Each of the 6 nitrogen-doped crystals in this table has its maximum atomic spin moment and maximum gap near the Fermi level from a PBE calculation run in SIESTA 5.4.2. The atomic positions and cell shapes were taken from PBEsol relaxations done beforehand.

| crystal | crystal structure | defect | max. spin moment of an atom (μB) | max. gap near the Fermi level (eV) |
|---|---|---|---|---|
| Ca2GeO4 | P2_1/c | N-doped, cell of 28 atoms | 0.7 | 2.74 |
| InCuO2 | R-3m | N-doped, cell of 28 atoms | 0.2 | 0.59 |
| Zr2HfGeO8 | I-4 | N-doped, cell of 24 atoms | 0.7 | 2.51 |
| Li7BiO6 | R3 | N-doped, cell of 28 atoms | 0.8 | 2.98 |
| Ta2O5 | Cmmm | N-doped, cell of 28 atoms | 0.7 | 0.94 |
| Zn4SiGeO8 | P3m1 | N-doped, cell of 28 atoms | 0.4 | 1.64 |

A larger maximum gap near the Fermi level generally goes with a larger maximum atomic spin moment here, although individual crystals may not follow it. One pair that goes against it is N-doped Zn4SiGeO8 and N-doped Ta2O5. Although N-doped Zn4SiGeO8 has the larger maximum gap near the Fermi level, 1.64 eV compared with 0.94 eV, its maximum atomic spin moment of 0.4 μB is smaller than the 0.7 μB of N-doped Ta2O5. At the top stands N-doped Li7BiO6, whose maximum gap near the Fermi level of 2.98 eV is the largest in the table. At the other end lies N-doped InCuO2, at 0.59 eV.